Crystals of space group R3: density and longitudinal speed of sound

The values of density and longitudinal speed of sound in this table are calculated, not measured. They come from PBE runs in the unnamed code for 14 crystals of space group R3.

```
crystal        density (g/cm³)  longitudinal speed of sound (km/s)
Ga7Sb3As4                  5.2                                4.28
GaIn3S6                    4.6                                4.73
ZnCdGe2O6                  5.9                                4.99
MgGeSn2O6                  5.6                                5.62
LaGaB2O6                   4.5                                5.73
MgTiGeSnO6                 4.9                                5.96
ScGaIn2O6                  6.1                                6.47
Sc2AlBiO6                  5.7                                6.51
Sc3Ga2InN6                 4.8                                6.73
Zn4SiGeSn2O12              6.3                                6.97
AlGa2InO6                  6.0                                7.03
Sc3InO6                    4.7                                7.53
Sc2AlN3                    3.5                                7.99
ScAl2GaO6                  4.5                                8.67
```

- Zn4SiGeSn2O12 has the highest density in the table, at 6.3 g/cm³. Sc2AlN3 has the lowest, at 3.5 g/cm³.
- These data show no clear trend of density with longitudinal speed of sound.
- Averaged over the 10 crystals that contain oxygen, the density is 5.4 g/cm³. Averaged over all others, it is 4.5 g/cm³.